## Calculated lattice parameter a and density of states near the Fermi level of crystals of space group R-3m that contain antimony

For 7 crystals of space group R-3m that contain antimony I ran rev-vdW-DF2 calculations in VASP. The table shows the resulting lattice parameter a and density of states near the Fermi level. The mean atomic mass isn't a calculated result. It follows directly from the formula.

```
crystal   a (Å)  mean atomic mass (u)  DOS within 0.2 eV of the Fermi level (states/eV per atom)
PtSbTe3    4.07                139.93                                                      0.503
GeSb2Te4   4.29                118.08                                                      0.307
CoSb2Te4   4.06                116.12                                                      0.588
NiSb2Te4   4.08                116.09                                                      0.680
Bi2Sb2O3   3.76                101.35                                                      0.163
AlSb       3.38                 74.37                                                      0.456
GeSb2S4    3.48                 63.48                                                      0.389
```

- GeSb2Te4 has the largest lattice parameter a in the table at 4.29 Å, and AlSb has the smallest lattice parameter a at 3.38 Å.
- The mean atomic mass and the lattice parameter a follow each other fairly well: a higher mean atomic mass mostly means a larger lattice parameter a, with some exceptions.
- It doesn't hold for every pair. For PtSbTe3 I get a mean atomic mass of 139.93 u and a lattice parameter a of 4.07 Å, for GeSb2Te4 a mean atomic mass of 118.08 u and a lattice parameter a of 4.29 Å, so PtSbTe3 has the higher mean atomic mass but its lattice parameter a is smaller.
- Taking only the 4 crystals that contain tellurium, the average lattice parameter a is 4.12 Å. The remaining crystals average 3.54 Å.